We calculated the density and volume per atom of 8 elemental crystals using PBEsol as implemented in the unnamed code. The table below collects the values.

```
crystal    density (g/cm³)  volume per atom (Å³)
Co (Fmmm)            8.676                  11.3
Co (Cmce)            8.864                  11.0
V (Fmmm)             6.532                  12.9
Se (R-3)             4.767                  27.5
Mg (fcc)             1.780                  22.7
Sb (Cmce)            6.806                  29.7
Mn (hcp)             8.840                  10.3
Ba (Fmmm)            3.950                  57.7
```

The largest volume per atom belonged to Ba (57.7 Å³), the smallest to Mn (10.3 Å³). Crystals with a higher density mostly had a smaller volume per atom. A counterexample came from Sb and Mg: with 6.806 g/cm³ the density of Sb was higher than the 1.780 g/cm³ of Mg, but its volume per atom of 29.7 Å³ was larger than 22.7 Å³. Sb was denser than Mg even though its atoms took up more room. The reason was mass: its atoms averaged 121.76 u, against 24.30 u for Mg. Since density is the mean atomic mass divided by the volume per atom, the heavier atoms more than made up for the extra space.